Computed maximum zone-centre phonon frequency without LO shift and mean nearest-neighbour distance of selected crystals that contain gold

The maximum zone-centre phonon frequency without LO shift and mean nearest-neighbour distance shown for the following 8 crystals that contain gold were obtained by calculation, with PBEsol as the method and Quantum ESPRESSO as the code. Mean atomic masses are derived from the formulas and are not outputs of the calculations.

| crystal | structure | max. phonon at Γ, no LO shift (cm⁻¹) | mean nearest-neighbour distance (Å) | mean atomic mass (u) |
|---|---|---|---|---|
| Zn3Au | Cu3Au type | 183.3 | 2.737 | 98 |
| Cu3Au | Cu3Au type | 228.7 | 2.624 | 97 |
| AuHg3 | Cu3Au type | 98.4 | 3.073 | 200 |
| CaAu2Si2 | I4/mmm | 451.0 | 2.589 | 98 |
| Au2Pb | cubic Laves | 186.6 | 2.974 | 200 |
| NaAuS | P6_3/mmc | 176.5 | 2.670 | 84 |
| InAu3 | Cu3Au type | 139.1 | 2.934 | 176 |
| MgAuSb | half-Heusler | 197.4 | 2.793 | 114 |

- At 451.0 cm⁻¹, the maximum zone-centre phonon frequency without LO shift of CaAu2Si2 is the highest in the set. At the other end is AuHg3, with 98.4 cm⁻¹.
- In most cases, a crystal whose maximum zone-centre phonon frequency without LO shift is higher has a smaller mean nearest-neighbour distance.
- For Au2Pb and NaAuS, the relation is reversed. The maximum zone-centre phonon frequency without LO shift of Au2Pb is higher (186.6 cm⁻¹ against 176.5 cm⁻¹), but its mean nearest-neighbour distance is larger (2.974 Å against 2.670 Å).